### Computed bulk modulus, elastic constant C33 and elastic constant C13 of crystals of space group R-3m

We calculated the bulk modulus, elastic constant C33 and elastic constant C13 of 11 crystals of space group R-3m with PET-OMAD-S, using UPET, and the results are collected in the table.

| crystal | bulk modulus (GPa) | C33 (GPa) | C13 (GPa) |
|---|---|---|---|
| KLaO2 | 97.9 | 284.4 | 22.15 |
| NaYO2 | 84.9 | 115.3 | 33.56 |
| ScGaIn2N4 | 187.5 | 356.5 | 95.24 |
| TaBiS2 | 95.3 | 96.9 | 62.80 |
| YInN2 | 166.5 | 277.2 | 91.65 |
| ZrTa4C5 | 287.6 | 441.8 | 208.50 |
| SnPbTe2 | 39.9 | 52.2 | 33.02 |
| SnN3 | 98.7 | 191.7 | 44.92 |
| LiYS2 | 51.2 | 76.2 | 25.06 |
| V2O3 | 80.5 | 39.6 | 47.61 |
| Ta3Al4C6 | 220.6 | 398.2 | 113.44 |

Of all the crystals listed, ZrTa4C5 has the highest bulk modulus (287.6 GPa) and SnPbTe2 the lowest (39.9 GPa). On the whole, crystals with a higher elastic constant C33 also have a higher bulk modulus, though the pattern is not without exceptions. KLaO2 does not fit this tendency: its elastic constant C33 is higher than that of YInN2 (284.4 GPa against 277.2 GPa), yet its bulk modulus is lower (97.9 GPa against 166.5 GPa). Averaged over the 3 crystals that contain tantalum, the bulk modulus comes to 201.2 GPa. For the remaining crystals the mean is 100.9 GPa.